Each row of the table is one of 14 films with (110) faces that contain iron. The columns give density of states near the Fermi level, mean nearest-neighbour distance and net spin moment per atom, calculated with PBEsol and the program VASP.

```
crystal          crystal structure                     film  DOS within 0.2 eV of the Fermi level (states/eV per atom)  mean nearest-neighbour distance (Å)  net moment per atom (μB)
Fe3Co(110)                  P4/mmm                    7.9 Å                                                        0.8                               2.3869                      2.36
AlFeCo2(110)               Heusler                    6.0 Å                                                        0.8                               2.3931                      1.22
FeRh(110)                        –   8 Å, Fe at the surface                                                        0.9                               2.5269                      2.09
FePt(110)                        –  11 Å, Fe at the surface                                                        0.9                               2.6194                      1.64
FeCoB(110)                    Fmmm                    5.3 Å                                                        0.9                               2.0286                      1.05
TiZnFe2Sb2(110)                  –   8 Å, Zn at the surface                                                        0.9                               2.3977                      0.16
Al3Fe2(110)                      –   7 Å, Fe at the surface                                                        1.0                               2.3331                      0.41
AlFe3Co2(110)               P4/mmm                    7.9 Å                                                        1.0                               2.3775                      1.75
ScTaFeRu(110)                 P4mm                    6.6 Å                                                        1.0                               2.5784                      0.16
FeCoNiPt(110)                 Pmm2                    4.2 Å                                                        1.0                               2.4243                      1.45
Fe2Ni(110)                  I4/mmm                    5.2 Å                                                        1.1                               2.4244                      2.06
Fe3Ni(110)                   Fm-3m                    7.9 Å                                                        1.1                               2.3942                      2.18
Fe2Ni3Ru(110)                    –  10 Å, Ru at the surface                                                        1.2                               2.4433                      1.31
FeCoNi(110)                   I4mm                    5.2 Å                                                        1.2                               2.4134                      1.74
```

We look for a trend between the density of states near the Fermi level and the net spin moment per atom. This table shows none.